Table of minimum direct gaps for crystals of four elements

For 19 crystals of four elements, the minimum direct gaps were calculated with PBE+U, using GPAW 26.7.0. The table collects the results. The structures used here come from an earlier relaxation with PBE. The mean atomic mass is not a calculated result. It follows directly from the formula.

| crystal | structure | mean atomic mass (u) | minimum direct gap (eV) |
|---|---|---|---|
| Cs2BiSbO4 | C2 | 82.6 | 2.3 |
| K3NaCr2O8 | P-3m1 | 26.6 | 3.2 |
| Li2TaNbO6 | R3 | 38.4 | 3.5 |
| Rb3K3Au2O2 | P-4m2 | 80.0 | 0.2 |
| Rb3K3Cu2O2 | P-4m2 | 53.3 | 0.3 |
| K3Cr2CuO8 | P-3m1 | 29.5 | 1.9 |
| NbAlSn2O6 | P4/mmm | 45.3 | 0.6 |
| ScInCu2O4 | P2/m | 43.9 | 1.6 |
| HfMn2SnO6 | R3 | 50.3 | 2.2 |
| TiMn2SnO6 | R3 | 37.2 | 1.8 |
| Zr2CuSbO6 | P4/mmm | 46.4 | 1.1 |
| K2TaNbO6 | R3m | 44.8 | 2.3 |
| GaInCu2O4 | P-3m1 | 47.0 | 1.4 |
| KSbN2O8 | R-3 | 26.4 | 2.3 |
| K3Cr2AgO8 | P-3m1 | 32.7 | 2.6 |
| ZnCd2SnO4 | Pmm2 | 59.1 | 1.5 |
| Rb3K3Ag2O2 | P-4m2 | 62.1 | 0.2 |
| K3LiCr2O8 | P-3m1 | 25.4 | 3.1 |
| AlInCu2O4 | P-3m1 | 41.6 | 1.8 |

Crystals with a higher mean atomic mass mostly have a smaller minimum direct gap. Compare Cs2BiSbO4 with NbAlSn2O6: a higher mean atomic mass for Cs2BiSbO4 (82.6 u against 45.3 u) comes with a larger minimum direct gap (2.3 eV against 0.6 eV).